For 11 films that contain phosphorus, the table gives the ionisation energy, minimum direct gap and electron affinity as calculated with PBE in CP2K. All structures used here had first been relaxed with r2SCAN.

| crystal | crystal structure | film | ionisation energy (eV) | minimum direct gap (eV) | electron affinity (eV) |
|---|---|---|---|---|---|
| LuPO4(110) | I4_1/amd | 9.6 Å | 7.478 | 4.7 | 2.809 |
| AlP(10-10) | wurtzite | 13.4 Å | 5.896 | 2.1 | 4.068 |
| GaIn4P5(11-20) | R3m | 4.1 Å | 5.498 | 2.1 | 3.599 |
| Al2BAsP2(100) | Imm2 | 3.7 Å | 5.726 | 2.0 | 3.826 |
| In2AsP(11-20) | R3m | 4.2 Å | 5.341 | 1.8 | 3.598 |
| Ag3PS4(100) | Pmn2_1 | 3.8 Å | 5.254 | 1.6 | 3.668 |
| Al3AsPN(11-20) | P3m1 | 7.3 Å | 5.366 | 1.4 | 4.001 |
| Al7As5P2(110) | – | 14 Å, P at the surface | 5.435 | 1.4 | 4.569 |
| Sr3P4(010) | Fdd2 | 8.6 Å | 3.163 | 1.1 | 2.121 |
| Ga4SbAsP2(11-20) | R3m | 10.2 Å | 4.765 | 0.8 | 4.094 |
| OsP2(010) | Pnnm | 14.7 Å | 5.393 | 0.6 | 4.867 |

No crystal here exceeds LuPO4(110) in ionisation energy, and none falls below Sr3P4(010). Crystals with a higher ionisation energy tend to have a larger minimum direct gap as well, though not without exception. The tendency does not hold for OsP2(010) and Ag3PS4(100). Although OsP2(010) has a higher ionisation energy (5.393 eV, compared with 5.254 eV), its minimum direct gap is smaller: 0.6 eV against 1.6 eV.